### Tantalum-doped crystals compared by maximum atomic spin moment and substitution energy

This entry covers 10 tantalum-doped crystals. Their maximum atomic spin moment and substitution energy come from r2SCAN calculations run in VASP 6.6.1.

```json
[
  {"crystal": "Rb3Cr2Cl9", "crystal structure": "P6_3/mmc", "defect": "Ta-doped, cell of 28 atoms", "max. spin moment of an atom (μB)": 3.333, "substitution energy (eV)": 0.9},
  {"crystal": "Zr3HfO8", "crystal structure": "I-42m", "defect": "Ta-doped, cell of 48 atoms", "max. spin moment of an atom (μB)": 0.705, "substitution energy (eV)": 3.5},
  {"crystal": "ZrO2", "crystal structure": "P4_2/nmc", "defect": "Ta-doped, cell of 24 atoms", "max. spin moment of an atom (μB)": 0.700, "substitution energy (eV)": 3.5},
  {"crystal": "Zr3GeO8", "crystal structure": "I-42m", "defect": "Ta-doped, cell of 24 atoms", "max. spin moment of an atom (μB)": 0.646, "substitution energy (eV)": 3.4},
  {"crystal": "TiAu2", "crystal structure": "I4/mmm", "defect": "Ta-doped, cell of 27 atoms", "max. spin moment of an atom (μB)": 0.522, "substitution energy (eV)": 1.4},
  {"crystal": "OsSb2", "crystal structure": "Pnnm", "defect": "Ta-doped, cell of 24 atoms", "max. spin moment of an atom (μB)": 0.493, "substitution energy (eV)": 1.1},
  {"crystal": "Na2MoO4", "crystal structure": "spinel", "defect": "Ta-doped, cell of 56 atoms", "max. spin moment of an atom (μB)": 0.200, "substitution energy (eV)": 0.6},
  {"crystal": "MgMoO4", "crystal structure": "P2/c", "defect": "Ta-doped, cell of 24 atoms", "max. spin moment of an atom (μB)": 0.196, "substitution energy (eV)": -0.8},
  {"crystal": "Cu2WP2Cl2", "crystal structure": "–", "defect": "Ta-doped, sheet, cell of 28 atoms", "max. spin moment of an atom (μB)": 0.172, "substitution energy (eV)": -1.2},
  {"crystal": "Mg3WN4", "crystal structure": "Pmn2_1", "defect": "Ta-doped, cell of 32 atoms", "max. spin moment of an atom (μB)": 0.169, "substitution energy (eV)": 0.9}
]
```

Crystals with a higher substitution energy mostly have a larger maximum atomic spin moment as well. Ta-doped Zr3GeO8 and Ta-doped Rb3Cr2Cl9 go against this: Ta-doped Zr3GeO8 has a substitution energy of 3.4 eV and Ta-doped Rb3Cr2Cl9 one of 0.9 eV, but the maximum atomic spin moment is 0.646 μB for Ta-doped Zr3GeO8 and 3.333 μB for Ta-doped Rb3Cr2Cl9, so that of Ta-doped Zr3GeO8 is smaller.

The same break in the trend shows up for Ta-doped Mg3WN4 and Ta-doped MgMoO4. Although Ta-doped Mg3WN4 has the higher substitution energy of the two (0.9 eV versus -0.8 eV), its maximum atomic spin moment (0.169 μB) is smaller than that of Ta-doped MgMoO4 (0.196 μB). Looking at the maximum atomic spin moment, Ta-doped Mg3WN4 is at the low end of the table with 0.169 μB and Ta-doped Rb3Cr2Cl9 at the high end with 3.333 μB.

Each defect is neutral, and its energy is taken relative to the pure elements, with which atoms are exchanged.